### Table of maximum shift of a host atom, gap between filled and empty levels and defect formation energy: point defects in crystals that contain selenium

Each of the 10 point defects in crystals that contain selenium below was calculated with PBE+D3(BJ) in the unnamed plane-wave code, and the table gives the resulting maximum shift of a host atom, gap between filled and empty levels and defect formation energy.

| crystal | crystal structure | defect | max. shift of a host atom (Å) | gap between filled and empty levels (eV) | defect formation energy (eV) |
|---|---|---|---|---|---|
| Bi2SeO5 | Aem2 | O interstitial, cell of 33 atoms | 0.499 | 2.890 | -0.3 |
| Sb4Te3Se3 | C2/m | Sb-on-Te antisite (3-fold site), cell of 30 atoms | 0.153 | 0.000 | 0.6 |
| WMo3Se4S4 | Cm | Se vacancy (site 2 of 4), cell of 23 atoms | 0.081 | 0.369 | 3.1 |
| HfSeS | P3m1 | S vacancy, +1.5% biaxial strain in the (0001) plane, cell of 26 atoms | 0.343 | 0.000 | 4.1 |
| BiSbTe2Se | P1 | Se vacancy (next to 2 Bi and 1 Sb), cell of 29 atoms | 0.386 | 0.328 | 1.6 |
| Hf3TiSe4S4 | P3m1 | S-on-Se antisite (site 1 of 4), cell of 48 atoms | 0.026 | 0.139 | -0.6 |
| BiSb3Te5Se | Cm | Li interstitial, cell of 31 atoms | 0.169 | 0.000 | -0.8 |
| W4SeS7 | P3m1 | W vacancy (site 4 of 4), cell of 47 atoms | 0.079 | 0.000 | 6.4 |
| Al4Se3S | P3m1 | Se-on-S antisite, cell of 32 atoms | 0.049 | 1.105 | 0.5 |
| PtSnSe2S2 | P3m1 | O interstitial, cell of 25 atoms | 0.471 | 0.033 | -0.7 |

Sorted by maximum shift of a host atom, the crystals show no clear pattern in their defect formation energies. Split by whether they contain bismuth, the crystals give mean maximum shifts of a host atom of 0.351 Å (the 3 that do) and 0.172 Å (the rest).